# Point defects in crystals that contain hafnium: outward shift of the neighbours and defect formation energy

Below are the outward shift of the neighbours and defect formation energy of 17 point defects in crystals that contain hafnium. None of these values is measured: each was calculated with MACE-MPA-0, using MACE 0.3.16.

| crystal | crystal structure | defect | mean outward shift of neighbours (Å) | defect formation energy (eV) |
|---|---|---|---|---|
| HfTiO4 | P2_12_12 | Hf-on-Ti antisite, cell of 24 atoms | 0.1 | −1.658 |
| HfSi3O8 | C2/m | Hf-on-Si antisite (site 1 of 2), cell of 24 atoms | 0.2 | −1.190 |
| ZrHfSO3 | Pmm2 | Hf-on-Zr antisite, cell of 24 atoms | 0.0 | −0.494 |
| Zr3HfCN3 | R3m | Hf-on-Zr antisite (site 3 of 3), cell of 32 atoms | 0.0 | −0.175 |
| Hf4AlGaN2 | P-6m2 | Ga-on-Al antisite, cell of 32 atoms | 0.0 | −0.137 |
| HfZn2 | cubic Laves | Hf vacancy, cell of 23 atoms | 0.0 | 1.240 |
| Hf2SnC | P6_3/mmc | Hf-on-Sn antisite, cell of 32 atoms | 0.0 | 1.444 |
| Hf3As2S3 | P-62m | As-on-S antisite, cell of 24 atoms | 0.1 | 1.779 |
| Zr4Hf4C3N5 | Cm | C vacancy (next to 3 Hf and 3 Zr), cell of 31 atoms | 0.1 | 1.923 |
| BaHfAs2 | R-3m | As vacancy, cell of 27 atoms | 0.3 | 2.310 |
| ZrHfN2 | P4/mmm | Hf vacancy, +1% biaxial strain in the (001) plane, cell of 31 atoms | 0.1 | 2.335 |
| Hf2CuSb3 | P-4m2 | Sb vacancy (5-fold site), cell of 23 atoms | 0.0 | 2.663 |
| Zr5HfN6 | P2/m | N vacancy (site 2 of 4), cell of 23 atoms | 0.0 | 3.159 |
| HfCoNiSi2 | I-4m2 | Hf vacancy, cell of 24 atoms | 0.0 | 3.435 |
| Li2HfF6 | P-31m | Hf-on-Li antisite, cell of 27 atoms | 0.0 | 5.972 |
| HfSnO4 | P-42_1m | Sn vacancy, cell of 47 atoms | 0.2 | 10.424 |
| ZrHfO4 | P-4m2 | Hf vacancy, cell of 23 atoms | 0.4 | 15.883 |

Knowing the defect formation energy of a crystal in this table tells us little about its outward shift of the neighbours.

We treat the defects as neutral and give their energies for exchange of atoms with the pure elements.